### Calculated maximum gap near the Fermi level and maximum shift of a host atom for point defects in crystals that contain phosphorus

The following table gives the maximum gap near the Fermi level and maximum shift of a host atom of 13 point defects in crystals that contain phosphorus. The values are results of GFN1-xTB calculations carried out in tblite 0.8.0.

```
crystal	crystal structure	defect	max. gap near the Fermi level (eV)	max. shift of a host atom (Å)
B3PN2	Cm	N vacancy (site 3 of 4), cell of 35 atoms	1.93	1.595
B2AsP	P-4m2	P interstitial, cell of 33 atoms	1.47	1.030
AlB5P3N3	Cm	N-on-P antisite (site 2 of 3), cell of 36 atoms	0.78	0.956
B5As2P3	R3m	B interstitial, cell of 41 atoms	0.28	0.939
B6PN5	P31m	O interstitial, cell of 37 atoms	2.93	0.654
B3P2N	Imm2	P-on-B antisite (next to 2 N), cell of 30 atoms	1.87	0.426
B5AsP2N2	Cm	P-on-B antisite (site 3 of 5), cell of 40 atoms	1.61	0.412
B2PN	P3m1	P-on-B antisite (3-fold site), cell of 36 atoms	0.65	0.371
B6P5N	Cm	B vacancy (site 2 of 4), cell of 35 atoms	1.58	0.309
B4PN3	P-43m	P-on-N antisite, cell of 64 atoms	4.14	0.237
BP	wurtzite	B-on-P antisite, cell of 48 atoms	2.42	0.221
B3AsP2	Pmm2	B vacancy (site 3 of 4), cell of 23 atoms	0.40	0.187
B4AsP3	Amm2	Cu interstitial, cell of 33 atoms	1.68	0.165
```

As far as this table goes, the maximum shift of a host atom does not follow the maximum gap near the Fermi level in any clear way. For the 5 crystals that contain arsenic, the mean maximum gap near the Fermi level comes to 1.09 eV. The remaining crystals average 2.04 eV.